# Tabulated density and volume per atom for crystals that contain lithium

In the table that follows, 9 crystals that contain lithium are listed together with their density and volume per atom, as calculated with SCAN in VASP.

```
crystal,structure,density (g/cm³),volume per atom (Å³)
LiI,wurtzite,3.400,32.684
LiInSn,half-Heusler,5.351,24.876
Li2InPb,P4/mmm,6.827,20.427
LiMgAs,half-Heusler,3.031,19.385
LiMgP,half-Heusler,1.941,17.739
Li2InRhO4,P-3m1,4.902,12.517
KLiTaNbO6,R3,5.544,12.457
Li2SbAsO6,R3,4.929,10.328
LiMgN,half-Heusler,2.483,10.087
```

Within this set of crystals, the density shows no evident dependence on the volume per atom. The density follows directly from two quantities, the mean atomic mass and the volume per atom. Their quotient, formed with the mass in u and the volume in Å³, is converted to g/cm³ by the factor 1.6605.